## Crystals of space group P-6m2 that contain sulfur compared by bulk modulus and shear modulus

This table gives calculated values of the bulk modulus and shear modulus for 13 crystals of space group P-6m2 that contain sulfur, obtained with MACE-MPA-0+D3(BJ) in MACE. Unlike the calculated properties, the mean atomic mass requires nothing beyond the formula.

| crystal | bulk modulus (GPa) | shear modulus (GPa) | mean atomic mass (u) |
|---|---|---|---|
| In2SeS | 33 | 20 | 85.2 |
| Ga2SeS | 38 | 22 | 62.6 |
| Y2GaInS6 | 76 | 17 | 55.5 |
| AlGaIn2S6 | 91 | 32 | 51.9 |
| WMoS4 | 72 | 42 | 68.0 |
| NaLiS2 | 33 | 12 | 23.5 |
| GaInSeS | 28 | 16 | 73.9 |
| Hf2SO | 156 | 40 | 101.3 |
| MoSnS4 | 59 | 29 | 57.1 |
| Y4As2S3 | 70 | 26 | 66.8 |
| WMoTe2S2 | 44 | 31 | 99.9 |
| Al2SeS | 37 | 23 | 41.2 |
| In4SeS3 | 37 | 22 | 79.3 |

The bulk modulus ranges from 28 GPa for GaInSeS to 156 GPa for Hf2SO. As a rule, a higher shear modulus goes with a higher bulk modulus, though not in every case. Compare WMoTe2S2 (shear modulus 31 GPa, bulk modulus 44 GPa) with Y2GaInS6 (shear modulus 17 GPa, bulk modulus 76 GPa). The shear modulus is higher for WMoTe2S2, but the bulk modulus is lower, contrary to the tendency. A further case is given by WMoS4, whose shear modulus is 42 GPa and thus higher than that of AlGaIn2S6 (32 GPa). Its bulk modulus, however, is lower: 72 GPa for WMoS4 against 91 GPa for AlGaIn2S6.